We calculated the elastic constant C44 and Young's modulus of 18 crystals that contain barium. The method was PBEsol. The program was VASP. The results are collected in the table below.

| crystal | structure | C44 (GPa) | Young's modulus (GPa) |
|---|---|---|---|
| BaTaSbO6 | F-43m | 94.6 | 296.4 |
| Ba2ScTaO6 | P4/mmm | 89.0 | 248.9 |
| Ba2HfNbO6 | P4/mmm | 86.3 | 255.9 |
| BaNaNb2O6 | P4/mmm | 84.0 | 267.7 |
| BaSrZr2O6 | Fm-3m | 80.2 | 242.4 |
| Ba2InSbO6 | P4/mmm | 68.2 | 200.4 |
| Ba2NaBrO6 | Fm-3m | 50.7 | 131.3 |
| BaPdO2 | P4/mmm | 49.0 | 152.7 |
| BaSi2 | P4_332 | 46.0 | 87.9 |
| BaGe2 | CdI2 type | 44.5 | 76.1 |
| BaSnP2O8 | P-3m1 | 37.0 | 104.4 |
| BaSnTe2 | R-3m | 34.7 | 51.5 |
| BaSbPO2 | P4/mmm | 33.2 | 135.3 |
| BaSrMn2F12 | R-3m | 23.5 | 67.5 |
| BaCaO2 | P-6m2 | 20.9 | 94.1 |
| BaCa3Sb2O | I4mm | 20.8 | 65.1 |
| Ba4Bi2O | I4/mmm | 15.7 | 51.8 |
| Ba2NiPtO6 | P3m1 | 4.3 | 59.7 |

Let us start with the elastic constant C44. BaTaSbO6 has the highest elastic constant C44 in the table, at 94.6 GPa. Ba2NiPtO6 has the lowest, at 4.3 GPa. A pattern appears when we sort by Young's modulus. As the Young's modulus becomes higher, the elastic constant C44 mostly becomes higher. Some crystals may break the pattern. The trend has exceptions, and BaSbPO2 and BaSi2 are one example. BaSbPO2 has a higher Young's modulus than BaSi2 (135.3 GPa versus 87.9 GPa). Still, the elastic constant C44 of BaSbPO2 is lower (33.2 GPa versus 46.0 GPa).

A calculation does not prove that a crystal can be made. Some of these crystals exist only on paper.